# Computed transverse speed of sound, longitudinal speed of sound, Poisson's ratio and density of crystals of the WC type

This table covers 7 crystals of the WC type. Its columns show the transverse speed of sound, longitudinal speed of sound, Poisson's ratio and density. Each value is the result of a calculation with SevenNet-0, done in SevenNet.

```
crystal,transverse speed of sound (km/s),longitudinal speed of sound (km/s),Poisson's ratio,density (g/cm³)
WN,2.5,5.73,0.387,15.797
HfN,2.8,5.42,0.313,13.335
CoW,2.1,5.37,0.412,15.088
CuRh,2.3,5.12,0.370,10.325
NiPd,2.2,4.73,0.366,10.246
CoRh,2.3,4.49,0.317,10.657
CuAg,1.6,3.78,0.390,9.342
```

There is a clear trend. A higher density tends to come with a higher longitudinal speed of sound. A few crystals may break it. The tendency does not hold for CoW and HfN. With 15.088 g/cm³ against 13.335 g/cm³, CoW has the higher density, but with 5.37 km/s against 5.42 km/s, its longitudinal speed of sound is lower. The density ranges from 9.342 g/cm³ for CuAg up to 15.797 g/cm³ for WN.